We calculate the maximum shift of a host atom, outward shift of the neighbours and gap between filled and empty levels of 9 oxygen vacancies with r2SCAN, using the unnamed plane-wave code, and collect the values in the table below.

| crystal | crystal structure | defect | max. shift of a host atom (Å) | mean outward shift of neighbours (Å) | gap between filled and empty levels (eV) |
|---|---|---|---|---|---|
| Si2GeO6 | C2 | O vacancy (site 3 of 3), cell of 53 atoms | 0.5 | −0.303 | 5.058 |
| Ti2SiGeO8 | C2 | O vacancy (site 1 of 4), cell of 23 atoms | 0.7 | −0.283 | 3.612 |
| CuPbAsO4 | P-1 | O vacancy (site 1 of 4), cell of 27 atoms | 0.2 | −0.229 | 2.082 |
| TiSiN2O | Cc | O vacancy, cell of 39 atoms | 0.3 | −0.212 | 1.905 |
| Ca3SiO5 | R3m | O vacancy (site 5 of 9), cell of 26 atoms | 0.2 | −0.161 | 2.979 |
| Sr2HfSnO6 | C2/m | O vacancy (4-fold site), cell of 29 atoms | 0.4 | −0.116 | 3.037 |
| Nb2O5 | – | O vacancy (site 1 of 5), sheet, cell of 27 atoms | 0.2 | −0.024 | 0.591 |
| YAlO3 | Imma | O vacancy (5-fold site), cell of 39 atoms | 0.0 | 0.004 | 2.070 |
| Al2Ga2GeO8 | C2/m | O vacancy (next to 2 Al and 1 Ge), cell of 38 atoms | 0.2 | 0.019 | 2.796 |

Crystals with a larger maximum shift of a host atom mostly have a smaller outward shift of the neighbours. The O vacancy in Sr2HfSnO6 departs from this tendency: its maximum shift of a host atom is larger than that of the O vacancy in CuPbAsO4 (0.4 Å against 0.2 Å), yet its outward shift of the neighbours is larger (−0.116 Å against −0.229 Å).